Calculated maximum atomic spin moment and density of states near the Fermi level of crystals that contain titanium

We calculated the maximum atomic spin moment and density of states near the Fermi level for 10 crystals that contain titanium with rSCAN in VASP. The results are given in the table. All crystal structures had been relaxed beforehand with PBEsol. The mean atomic mass needed no calculation of the kind described above, since it followed from the formula alone.

| crystal | structure | mean atomic mass (u) | max. spin moment of an atom (μB) | DOS within 0.2 eV of the Fermi level (states/eV per atom) |
|---|---|---|---|---|
| TiTaO4 | Cmmm | 48.8 | 0.53 | 0.4 |
| Ti4CrN5 | Immm | 31.3 | 2.47 | 0.4 |
| TiCo | CsCl type | 53.4 | 1.24 | 0.6 |
| TiNbCrN3 | P3m1 | 39.1 | 2.57 | 0.3 |
| TiSiSnC | Pmm2 | 51.7 | 1.05 | 0.4 |
| Ca3TiAs2C | P-6m2 | 47.1 | 0.76 | 0.5 |
| Zr2Ti2CrN5 | Immm | 40.0 | 2.86 | 0.3 |
| TiCo | P4/nmm | 53.4 | 1.46 | 1.1 |
| Ti3Co3SiGe2 | P-62m | 54.9 | 0.46 | 0.6 |
| TiFe2BiO6 | R3 | 46.5 | 3.78 | 0.7 |

When the crystals were compared by mean atomic mass and by maximum atomic spin moment, a higher mean atomic mass was mostly matched by a smaller maximum atomic spin moment. For TiCo (P4/nmm) compared with Ca3TiAs2C, the tendency was reversed. The mean atomic mass was 53.4 u against 47.1 u, while the maximum atomic spin moment was 1.46 μB against 0.76 μB, so TiCo (P4/nmm) had the higher mean atomic mass and still the larger maximum atomic spin moment. The comparison of TiFe2BiO6 and Ti4CrN5 gave a further exception. For TiFe2BiO6 the mean atomic mass came out higher, at 46.5 u against 31.3 u, and the maximum atomic spin moment came out larger, at 3.78 μB against 2.47 μB. Taking only the 3 crystals that contain chromium, we obtained a mean maximum atomic spin moment of 2.63 μB, compared with 1.33 μB for all others. At one end of the range stood TiFe2BiO6, with a maximum atomic spin moment of 3.78 μB, the largest maximum atomic spin moment in the table. At the other end stood Ti3Co3SiGe2, with 0.46 μB. Calculations of this kind did not show whether all of these crystals can be made, and some of them exist only on paper.